**Computed substitution energy and density of states near the Fermi level, point defects in crystals that contain tin**

Here we list 10 point defects in crystals that contain tin together with their substitution energy and density of states near the Fermi level. The values are results of rev-vdW-DF2 calculations that we run in VASP.

| crystal | crystal structure | defect | substitution energy (eV) | DOS within 0.4 eV of the Fermi level (states/eV per atom) |
|---|---|---|---|---|
| VSnSe2S2 | P-3m1 | Al-doped, cell of 24 atoms | −1.54 | 0.47 |
| WSnTe4 | P-6m2 | In-doped, cell of 24 atoms | 0.00 | 0.40 |
| WSnSe4 | P-6m2 | Ta-doped, cell of 24 atoms | −1.23 | 0.38 |
| NbSnSe2S2 | P3m1 | Ta-doped, cell of 24 atoms | 0.06 | 0.37 |
| GeSnSe4 | P2/m | Sb-doped, cell of 24 atoms | 0.13 | 0.33 |
| MoSnSe4 | P-6m2 | In-doped, cell of 24 atoms | −0.21 | 0.30 |
| TaSnSeS3 | Pm | Ga-doped, cell of 24 atoms | −0.17 | 0.30 |
| TaSnSe2S2 | Pm | Sb-doped, cell of 24 atoms | 0.92 | 0.28 |
| CuSn3O4 | P4mm | Ag-doped, cell of 32 atoms | 2.47 | 0.24 |
| SnO | P4/nmm | P-doped, cell of 32 atoms | 1.14 | 0.09 |

The density of states near the Fermi level ranges from 0.09 states/eV per atom for P-doped SnO to 0.47 states/eV per atom for Al-doped VSnSe2S2. Crystals with a higher substitution energy mostly have a lower density of states near the Fermi level. One departure is seen for Ta-doped NbSnSe2S2, whose substitution energy of 0.06 eV is higher than the −0.21 eV of In-doped MoSnSe4, while its density of states near the Fermi level of 0.37 states/eV per atom is higher than the 0.30 states/eV per atom of In-doped MoSnSe4. The 7 crystals that contain selenium have a mean density of states near the Fermi level of 0.35 states/eV per atom, the others one of 0.24 states/eV per atom.